Values: mean nearest-neighbour distance and density of 7 crystals that contain aluminium, obtained from PET-MAD-S 1.6 calculations run in UPET 0.3.1. Unlike the other columns, the mean atomic mass is fixed by the formula.

| crystal | structure | mean nearest-neighbour distance (Å) | mean atomic mass (u) | density (g/cm³) |
|---|---|---|---|---|
| AlInTe3 | R-3 | 2.8146 | 105 | 5.87 |
| AlIn2AsP2 | P-3m1 | 2.6690 | 66 | 5.50 |
| Al2Cu | I4/mcm | 2.5113 | 39 | 4.49 |
| Al3Cu2Ir | Fmm2 | 2.4196 | 67 | 8.09 |
| AlInP2 | Cm | 2.4168 | 51 | 3.68 |
| Nb2Al2CN3 | Cmmm | 2.1309 | 37 | 6.14 |
| RbKAl2F8 | Cmmm | 1.9723 | 28 | 3.42 |

The mean nearest-neighbour distance is largest for AlInTe3, at 2.8146 Å, and smallest for RbKAl2F8, at 1.9723 Å. The mean nearest-neighbour distance mostly rises with the mean atomic mass: a higher mean atomic mass tends to come with a larger mean nearest-neighbour distance. Al3Cu2Ir goes against this: its mean atomic mass is higher than that of AlIn2AsP2 (67 u against 66 u), yet its mean nearest-neighbour distance is smaller (2.4196 Å against 2.6690 Å).